The density and lattice parameter a of crystals of space group P4mm that contain oxygen

Using PBE+D3 calculations run in CP2K 2026.2, the density and lattice parameter a were determined for 6 crystals of space group P4mm that contain oxygen. The results are shown below.

| crystal | density (g/cm³) | a (Å) |
|---|---|---|
| SnPbO2 | 7.51 | 3.98 |
| Cd2CuSnO4 | 6.62 | 3.93 |
| ZnCd2SnO4 | 6.39 | 4.02 |
| Zn2CdSnO4 | 5.85 | 3.97 |
| CuSnO2 | 5.64 | 3.89 |
| ZnSnO2 | 5.26 | 3.91 |

At 4.02 Å, the lattice parameter a of ZnCd2SnO4 is largest among these crystals, and at 3.89 Å, that of CuSnO2 is smallest. In these crystals, a larger lattice parameter a generally goes along with a higher density. The trend does not hold for every pair. For ZnCd2SnO4 the lattice parameter a is 4.02 Å, larger than the 3.98 Å of SnPbO2, but the density of ZnCd2SnO4 is 6.39 g/cm³, which is lower than the 7.51 g/cm³ found for SnPbO2. For the 3 crystals that contain cadmium, the lattice parameter a averages 3.97 Å. The remaining entries average 3.93 Å.

It should be kept in mind that such calculations say nothing about whether each of these crystals can be made. Some are known only on paper.